# Computed Young's modulus, mean nearest-neighbour distance, transverse speed of sound and density for a set of crystals that contain lithium

For 8 crystals that contain lithium, the Young's modulus, mean nearest-neighbour distance, transverse speed of sound and density listed here were obtained from calculations with PBEsol, carried out in SIESTA.

```
crystal                Young's modulus (GPa)  mean nearest-neighbour distance (Å)  transverse speed of sound (km/s)  density (g/cm³)
Li2InPb (Heusler)                      46.76                                 2.97                              1.62            6.888
Li2MgBi (P4/mmm)                       66.88                                 3.08                              2.42            4.896
LiGa2AgSe4 (I-4)                       42.73                                 2.47                              1.80            4.893
LiScSn (half-Heusler)                  82.38                                 2.72                              2.68            4.596
LiGaSe2 (I-42d)                        44.15                                 2.46                              2.01            4.161
NaLi4Ag3S4 (P-43m)                     52.09                                 2.57                              2.23            3.907
SrLiN (P4_2/mmc)                       78.23                                 2.18                              3.01            3.373
Li3As (P6_3/mmc)                       74.68                                 2.55                              3.60            2.485
```

Crystals with a higher transverse speed of sound tend, on the whole, to have a higher Young's modulus as well. An exception is found in Li3As and LiScSn. The transverse speed of sound of Li3As is higher (3.60 km/s against 2.68 km/s), but its Young's modulus, at 74.68 GPa, is lower than that of LiScSn, at 82.38 GPa. Of the crystals in the table, LiScSn has the highest Young's modulus, at 82.38 GPa, and LiGa2AgSe4 the lowest, at 42.73 GPa.